## Calculated bulk modulus, density and shear modulus for crystals that contain indium

Here we look at 13 crystals that contain indium. The table shows their bulk modulus, density and shear modulus. We calculated these values with MACE-MPA-0, using MACE 0.3.16.

| crystal | bulk modulus (GPa) | density (g/cm³) | shear modulus (GPa) |
|---|---|---|---|
| ScIn3O6 (R3) | 156.2 | 6.233 | 65 |
| ScInO3 (Cc) | 150.6 | 5.642 | 66 |
| Ti2InB (P6_3/mmc) | 125.9 | 5.758 | 56 |
| YAlIn2N4 (I-4) | 124.9 | 5.524 | 48 |
| InAu6Sn (P-6m2) | 94.6 | 15.129 | 9 |
| Sc3InO (Pm-3m) | 92.9 | 4.914 | 61 |
| Ga2In3AsP4 (R3m) | 66.2 | 4.538 | 30 |
| AlIn4SbP4 (Cm) | 65.7 | 4.521 | 28 |
| Al2InBSb2As2 (Pmm2) | 56.9 | 4.771 | 22 |
| Al3InSb2As2 (Cmm2) | 55.5 | 4.389 | 26 |
| In2SbP (R3m) | 47.9 | 5.087 | 18 |
| In4SbAs3 (P-43m) | 47.5 | 5.337 | 19 |
| InTlTe2 (I4/mcm) | 21.0 | 6.807 | 10 |

Which crystal has the highest shear modulus? The answer is ScInO3, with 66 GPa. The lowest shear modulus is found for InAu6Sn, with 9 GPa. Now compare the bulk modulus with the shear modulus. Crystals with a higher bulk modulus mostly have a higher shear modulus as well. This is a tendency, not a strict rule.

Not every crystal follows this trend. Compare InAu6Sn with Al3InSb2As2. InAu6Sn has the higher bulk modulus of the two, 94.6 GPa against 55.5 GPa. Yet its shear modulus is lower, 9 GPa against 26 GPa. Some crystals contain oxygen. There are 3 of them. On average, their shear modulus is 64 GPa. For the others, the average is 27 GPa.